Below you find the Young's modulus, elastic constant C33 and minimum direct gap of 10 crystals of space group P3m1. None of these values were measured. They were calculated with PBE in the unnamed code.

```
crystal      Young's modulus (GPa)  C33 (GPa)  minimum direct gap (eV)
SiC7                         751.0     972.36                     3.32
Si4SnC5                      355.4     477.38                     2.22
SiPbC2                       225.9     343.08                     0.62
YScInN3                      240.6     325.76                     2.05
AlGaIn2P4                     94.4     145.98                     0.68
MgZn2S3                       70.8     117.90                     2.23
MgZn2Se3                      58.1      95.56                     1.41
CdHgS2                        44.4      83.80                     0.19
MgZn2Te3                      46.4      74.20                     1.22
Mg2Cd2TeSe3                   38.4      68.51                     0.93
```

Let us start with the Young's modulus. SiC7 has the highest Young's modulus in the table, at 751.0 GPa. Mg2Cd2TeSe3 has the lowest, at 38.4 GPa. The elastic constant C33 and the Young's modulus tend to move together. Where the elastic constant C33 is higher, the Young's modulus is usually higher too. A few crystals may not follow this. The trend has exceptions, and SiPbC2 and YScInN3 are one example. SiPbC2 has a higher elastic constant C33 than YScInN3 (343.08 GPa versus 325.76 GPa). Still, the Young's modulus of SiPbC2 is lower (225.9 GPa versus 240.6 GPa). In MgZn2S3 70.8 GPa, MgZn2Se3 58.1 GPa, MgZn2Te3 46.4 GPa, the other elements stay the same. Only one element moves down a group. The Young's modulus goes down at every step of this series. Take the 3 crystals that contain carbon. Their Young's modulus averages 444.1 GPa. The other crystals average 84.7 GPa.